# Density of states near the Fermi level and distance to the site's neighbours for a set of point defects in crystals that contain lead

Listed here are 15 point defects in crystals that contain lead with their density of states near the Fermi level and distance to the site's neighbours, all calculated at the PBE level using VASP 6.6.1.

| crystal | crystal structure | defect | DOS within 0.4 eV of the Fermi level (states/eV per atom) | mean distance to neighbours (Å) |
|---|---|---|---|---|
| Ag5Pb2O6 | P-31m | 25% As | 0.096 | 1.91 |
| Si5Pb | P3m1 | Ga-doped, cell of 24 atoms | 0.110 | 2.40 |
| CdPbTe2 | R-3m | Bi-doped, cell of 28 atoms | 0.155 | 3.20 |
| LiBe2GePb | P4/nmm | Si-doped, cell of 30 atoms | 0.185 | 2.34 |
| SiPb | wurtzite | Sb-doped, cell of 36 atoms | 0.186 | 2.68 |
| SiSn2Pb | Pmm2 | 6.25% In | 0.203 | 2.86 |
| SiGePbC | P3m1 | 11.1% Sb | 0.211 | 2.58 |
| Mg2Pb | antifluorite | 25% Al | 0.277 | 2.88 |
| Li4GaAu2Pb | R3m | Sn-doped, cell of 32 atoms | 0.285 | 3.00 |
| Ge2SnPb2C | P3m1 | 25% P | 0.311 | 2.72 |
| Au2PbP2 | Cmcm | 25% Al | 0.336 | 3.15 |
| Au4PbBi | I-4m2 | Sn-doped, −0.8% biaxial strain in the (001) plane, cell of 24 atoms | 0.340 | 3.38 |
| InPbTe2 | R-3m | 12.5% Cl | 0.434 | 3.25 |
| PdPb2 | I4/mcm | Ag-doped, cell of 24 atoms | 0.466 | 3.07 |
| LaAgPbSb | P4/nmm | Zn-doped, cell of 32 atoms | 0.556 | 3.23 |

At the top end, Zn-doped LaAgPbSb reaches a density of states near the Fermi level of 0.556 states/eV per atom, and at the bottom end Ag5Pb2O6 with 25% As has 0.096 states/eV per atom. On the whole, the distance to the site's neighbours is larger where the density of states near the Fermi level is higher. Compare Ge2SnPb2C with 25% P and Bi-doped CdPbTe2: 0.311 states/eV per atom against 0.155 states/eV per atom for the density of states near the Fermi level, but 2.72 Å against 3.20 Å for the distance to the site's neighbours, so the distance to the site's neighbours of Ge2SnPb2C with 25% P is smaller despite its higher density of states near the Fermi level. Splitting the table, the 4 crystals that contain silicon give a mean density of states near the Fermi level of 0.177 states/eV per atom, the remainder 0.313 states/eV per atom.